This section reports calculated electron affinity and minimum direct gap for 7 films with (001) faces. All values were obtained with revTPSS as implemented in VASP. All calculations were performed on structures that had been relaxed beforehand with PBEsol.

```
crystal,crystal structure,film,electron affinity (eV),minimum direct gap (eV)
ZnSn2O5(001),Cmcm,10.3 Å,5.6,1.120
SnO2(001),rutile,4.8 Å,5.5,0.968
LiCl(001),rock salt,10.1 Å,0.9,6.266
TiO2(001),P4_2/mnm,7.4 Å,3.9,1.806
Ba2HfO4(001),I4/mmm,20.0 Å,0.7,3.192
Ta3In3Se4O8(001),–,"8 Å, Se at the surface",5.5,0.999
CaBr2(001),Pnnm,10.8 Å,1.7,4.809
```

As a rule, the crystals whose minimum direct gap is larger are those whose electron affinity is smaller. The tendency is not without exceptions. The tendency does not hold for ZnSn2O5(001) and SnO2(001): with 1.120 eV the minimum direct gap of ZnSn2O5(001) is larger than the 0.968 eV of SnO2(001), while the electron affinity of ZnSn2O5(001), 5.6 eV, is larger than that of SnO2(001), 5.5 eV. Of the crystals in the table, LiCl(001) has the largest minimum direct gap at 6.266 eV, and SnO2(001) the smallest at 0.968 eV.